### Electron affinity and band gap across a set of films that contain zinc

This update covers 11 films that contain zinc, with the electron affinity and band gap of each calculated with PBEsol in GPAW 26.7.0.

```
crystal          crystal structure                     film  electron affinity (eV)  band gap (eV)
ZnGeAs2(11-20)                 R3m                    8.0 Å                   4.679           0.20
ZnSnSbAs(110)                    –   9 Å, As at the surface                   4.485           0.28
MgZnCdO3(11-20)               P3m1                    9.3 Å                   4.455           0.69
ZnPbPF(100)                 P4/nmm                    5.9 Å                   4.081           0.76
SrZnAsF(100)                P4/nmm                    4.1 Å                   3.195           0.90
MgZnO2(001)                      –  12 Å, Zn at the surface                   4.664           1.20
ZnGeN2(010)                 Pna2_1                    6.4 Å                   4.449           1.58
Zn2TeSe(11-20)                P3m1                    6.2 Å                   3.529           2.13
ZnTe(10-10)               wurtzite                    3.7 Å                   3.153           2.22
CdZnS2(11-20)                 P3m1                    3.9 Å                   3.601           2.66
Mg5ZnO6(100)                  C2/m                    6.3 Å                   2.034           3.04
```

Where the electron affinity is larger, the band gap is usually smaller. MgZnO2(001) and MgZnCdO3(11-20) go against this. The electron affinity of MgZnO2(001) is larger (4.664 eV versus 4.455 eV), but its band gap, 1.20 eV, is larger than the 0.69 eV of MgZnCdO3(11-20). Of the crystals in the table, ZnGeAs2(11-20) has the largest electron affinity, at 4.679 eV, and Mg5ZnO6(100) the smallest, at 2.034 eV.